### Change in volume per atom and distance to the site's neighbours for a set of point defects in crystals that contain silicon

For 7 point defects in crystals that contain silicon, the change in volume per atom and distance to the site's neighbours below were calculated with PET-OMat-S in UPET 0.3.1.

```
crystal     crystal structure                      defect  change in volume (%)  mean distance to neighbours (Å)
SiO2                   P3_221  Nb-doped, cell of 27 atoms                   7.5                           1.9183
PtIrSi2                P2_1/m                    6.25% Ga                   0.5                           2.5770
Si11Ge                     Cm   P-doped, cell of 36 atoms                  -0.6                           2.3558
Si3Sn2C5                 P3m1   P-doped, cell of 30 atoms                   3.5                           2.2550
SiSn                     P3m1  Co-doped, cell of 24 atoms                  -1.9                           2.3930
Si3Ge2Sn                 P3m1  Mg-doped, cell of 24 atoms                  -0.6                           2.5777
Si7Ge4SnC4               P3m1                    4.76% Ga                   0.6                           2.2932
```

Crystals with a larger distance to the site's neighbours mostly have a smaller change in volume per atom. Compare PtIrSi2 with 6.25% Ga and P-doped Si11Ge: PtIrSi2 with 6.25% Ga has the larger distance to the site's neighbours (2.5770 Å, 2.3558 Å), but the larger change in volume per atom (0.5 %, -0.6 %). Mg-doped Si3Ge2Sn has the largest distance to the site's neighbours in the table, 2.5777 Å. Nb-doped SiO2 has the smallest distance to the site's neighbours, 1.9183 Å.